### Results for crystals with the fluorite structure that contain chlorine (volume per atom and band gap)

I calculated the volume per atom and band gap of 6 crystals with the fluorite structure that contain chlorine with PBEsol, using Quantum ESPRESSO 7.5, and the values are collected in the table below.

| crystal | volume per atom (Å³) | band gap (eV) |
|---|---|---|
| BaCl2 | 31.6 | 5.501 |
| PbCl2 | 27.6 | 3.245 |
| SrCl2 | 27.4 | 5.257 |
| CaCl2 | 24.2 | 4.703 |
| TiCl2 | 19.1 | 0.821 |
| VCl2 | 18.9 | 0.000 |

As far as I can see, volume per atom and band gap tend to rise together here. One case that goes against this is PbCl2 and SrCl2: PbCl2 has the larger volume per atom of the two (27.6 Å³ against 27.4 Å³), yet its band gap of 3.245 eV is smaller than the 5.257 eV of SrCl2. Of all the crystals here, BaCl2 has the largest volume per atom, 31.6 Å³, and VCl2 the smallest volume per atom, 18.9 Å³.